Minimum direct gaps for a set of crystals that contain copper

SIESTA 5.4.2 was used to compute the minimum direct gaps of 10 crystals that contain copper with WC. The table collects the results. The crystal structures were relaxed beforehand with a different method, r2SCAN. The mean atomic mass is not a calculated result. It follows directly from each formula.

```
crystal	structure	minimum direct gap (eV)	mean atomic mass (u)
CuPbAsO4	P-1	2.11	59
KTaCu2Se4	Ama2	1.73	83
Cu2S	Pn-3m	1.53	53
Lu4Cu4Se7S	Imm2	1.43	96
Sc4Cu4Se7S	Imm2	1.42	64
Ti2AlCuO6	R3	1.11	28
HfCuAgHgS4	I-4	0.98	85
Al4Cu4Se7S	Imm2	0.90	59
ZrCuAgHgS4	I-4	0.85	74
AlIn3Cu4O8	P2/m	0.55	47
```

The minimum direct gap and the mean atomic mass show no clear link in this table. At the top for minimum direct gap stands CuPbAsO4, with 2.11 eV. At the bottom stands AlIn3Cu4O8, with 0.55 eV.